Summary of band gaps for crystals of three elements

The band gaps of 18 crystals of three elements were calculated with VASP 6.6.1 at the HSEsol level and are collected in the table. Relaxation of the structures had been done with PBE ahead of these runs. Note on the columns: the mean atomic mass is taken from the formula, not calculated.

| crystal | structure | mean atomic mass (u) | band gap (eV) |
|---|---|---|---|
| NaNdO2 | I4_1/amd | 49.8 | 3.714 |
| SrSnS3 | R3m | 60.5 | 0.589 |
| CaMg7Ge4 | P-43m | 41.7 | 0.761 |
| HgZnTe2 | P3m1 | 130.3 | 0.515 |
| NbWO4 | P-42_1m | 56.8 | 0.000 |
| ScAlN2 | P-3m1 | 25.0 | 1.262 |
| ScAlO3 | R32 | 24.0 | 6.211 |
| SrSnO3 | I4/mcm | 50.9 | 2.971 |
| ScGaN2 | R3m | 35.7 | 3.038 |
| TiSi2C3 | I-4m2 | 23.3 | 1.582 |
| Na2NiF6 | Fm-3m | 24.3 | 3.921 |
| ZrCoAs | half-Heusler | 75.0 | 1.829 |
| LaScO3 | P3m1 | 46.4 | 5.031 |
| In2AsP | P2_13 | 83.9 | 0.000 |
| SrTiO3 | R3m | 36.7 | 3.526 |
| TiSiO4 | P2 | 23.3 | 5.489 |
| Li2BrCl | P4/mmm | 32.3 | 6.614 |
| ScAl3O6 | P-3m1 | 22.2 | 5.759 |

Crystals with a higher mean atomic mass tend to have a smaller band gap. The tendency does not hold for LaScO3 against TiSi2C3: the mean atomic mass is higher for LaScO3 (46.4 u against 23.3 u), whereas its band gap is larger (5.031 eV against 1.582 eV). Splitting the table, the 8 crystals that contain oxygen give a mean band gap of 4.088 eV, the remainder 2.011 eV.